The ionisation energy, surface energy, minimum direct gap and electron affinity of 17 films that contain lithium were computed with VASP, using LDA, and are shown in the following table.

```
crystal           crystal structure    film  ionisation energy (eV)  surface energy (J/m²)  minimum direct gap (eV)  electron affinity (eV)
Li3Sb(11-20)               P6_3/mmc   4.6 Å                    3.61                  0.582                    0.811                   2.803
Li2HfO3(100)                   C2/m   9.3 Å                    6.25                  0.718                    4.660                   2.153
Li2LuCl5(100)                  I4/m  12.1 Å                    7.45                  0.549                    3.288                   4.230
LiF(001)                  rock salt   5.9 Å                    7.99                  0.488                    7.210                   0.875
Li2TaNbN4(010)                 C2/m   6.1 Å                    4.73                  1.995                    1.482                   3.248
LiBSe2(11-20)                  P3m1   7.0 Å                    4.95                 −0.045                    1.409                   3.680
Li3AlGa2O6(100)                C2/m   8.6 Å                    5.51                  1.909                    2.126                   3.381
Li2Bi2Se3S(100)                Imm2   5.6 Å                    5.08                  0.266                    0.911                   4.173
LiSi2N3(110)                 Cmc2_1  13.7 Å                    5.84                  1.992                    3.738                   2.225
Li3ICl2(100)                 I4/mmm   7.8 Å                    5.26                  0.243                    3.110                   2.153
LiAgS(100)                     Cmcm   6.8 Å                    5.18                  0.460                    2.230                   3.207
Li3Zn2SbO6(010)                C2/m   9.0 Å                    6.03                  1.212                    2.591                   3.481
LiTaO3(11-20)                   R3c  10.2 Å                    7.23                  1.575                    3.394                   3.841
Li5Br2Cl3(11-20)               R-3m   3.6 Å                    6.82                  0.333                    4.660                   2.161
RbLiO(11-20)               P6_3/mmc   6.8 Å                    2.28                  0.621                    1.157                   1.126
LiNbO3(0001)                    R-3   4.6 Å                    6.92                  0.387                    4.074                   2.849
Li2NbBiO6(11-20)                R-3   7.7 Å                    7.29                  1.325                    1.081                   6.208
```

Crystals with a larger minimum direct gap mostly have a higher ionisation energy as well. Compare Li3ICl2(100) with Li2NbBiO6(11-20). The minimum direct gap of Li3ICl2(100) is larger (3.110 eV against 1.081 eV), while its ionisation energy is lower (5.26 eV against 7.29 eV), contrary to the tendency. The highest ionisation energy in the table belongs to LiF(001), at 7.99 eV. The lowest belongs to RbLiO(11-20), at 2.28 eV.